A table of density, mean nearest-neighbour distance and maximum zone-centre phonon frequency without LO shift for crystals of three elements

We calculated the density, mean nearest-neighbour distance and maximum zone-centre phonon frequency without LO shift for 11 crystals of three elements and collected the results in the table below. The method was MACE-MPA-0+D3(BJ), and the program was MACE.

```
crystal           structure  density (g/cm³)  mean nearest-neighbour distance (Å)  max. phonon at Γ, no LO shift (cm⁻¹)
CaPbO3                  R-3            6.763                                2.185                                   544
BaTiO3     cubic perovskite            6.022                                2.169                                   454
CaMgO4               P2_1/c            3.146                                1.733                                   813
Ga5AsP4                 R3m            4.383                                2.367                                   372
Cu3AgO2                Cmce            6.568                                1.886                                   618
Y3NbO7                 Pnma            5.305                                2.109                                   858
LuScO3                 C2/m            7.405                                2.128                                   641
Sn3Se4S2                 Cm            5.537                                2.643                                   290
In5Sb2As3               R3m            5.561                                2.685                                   213
In2TeSe              Pmn2_1            5.565                                2.708                                   206
ZnSnO2                 P4mm            5.436                                2.074                                   532
```

In this set of crystals, the density told us little about the mean nearest-neighbour distance. We saw no clear pattern between them. A close look at Sn3Se4S2 and ZnSnO2 was useful. Their density was almost equal, 5.537 g/cm³ and 5.436 g/cm³, yet the mean nearest-neighbour distance was 2.643 Å for Sn3Se4S2 and 2.074 Å for ZnSnO2.